This table covers 7 films with (10-10) faces. For each crystal it gives band gap and ionisation energy. The values come from PBEsol calculations run in SIESTA 5.4.2.

```
crystal          crystal structure                     film  band gap (eV)  ionisation energy (eV)
RbZnBr3(10-10)            P6_3/mmc                   19.1 Å           3.30                    5.56
GaAs(10-10)               wurtzite                    3.4 Å           1.84                    5.22
Sr2MgH5I(10-10)                  –    9 Å, I at the surface           1.76                    4.93
Ge(10-10)                 P6_3/mmc          3.5 Å, H-capped           1.61                    4.74
ZnO(10-10)                wurtzite                   14.2 Å           1.01                    5.75
CdTe(10-10)                 P3_121                    9.1 Å           0.67                    5.00
AlIn3N4(10-10)                   –  12 Å, Al at the surface           0.53                    5.20
```

In this table, the band gap and the ionisation energy show no clear relation. The ionisation energy is highest for ZnO(10-10) (5.75 eV) and lowest for Ge(10-10) (4.74 eV).